This table covers 8 crystals that contain oxygen. For each of them it gives the effective electron mass, density, volume per atom and minimum direct gap. The values come from PBEsol calculations run in Quantum ESPRESSO.

```
crystal     structure  electron mass (mₑ)  density (g/cm³)  volume per atom (Å³)  minimum direct gap (eV)
LiClO4           Cmcm               0.816            2.422                 12.16                     6.08
Ca4As2O        I4/mmm               0.255            3.501                 22.10                     1.33
AlGaIn2S5O         Cm               0.181            4.420                 18.89                     0.71
RbKSn2O3         R-3m               0.266            4.436                 21.93                     1.01
Mg3Sn2O5       I4/mmm               0.277            4.670                 13.88                     1.18
Ca2TiPbO6       Fm-3m               0.389            5.544                 12.92                     2.34
ZrHfO4          I-4m2               0.647            6.571                 14.06                     4.29
Sr3ZrHf2O9     P4/mmm               0.508            6.798                 13.92                     3.74
```

No crystal in the table exceeds the volume per atom of Ca4As2O, which is 22.10 Å³. None falls below that of LiClO4, which is 12.16 Å³. Crystals with a larger volume per atom mostly have a smaller effective electron mass. An exception appears with ZrHfO4 and Mg3Sn2O5. With 14.06 Å³, ZrHfO4 has the larger volume per atom, while Mg3Sn2O5 has 13.88 Å³. The effective electron mass of ZrHfO4, 0.647 mₑ, is larger than the 0.277 mₑ of Mg3Sn2O5. Compare Mg3Sn2O5 with ZrHfO4. Their volumes per atom nearly match, 13.88 Å³ against 14.06 Å³. Their effective electron masses, 0.277 mₑ and 0.647 mₑ, are clearly apart.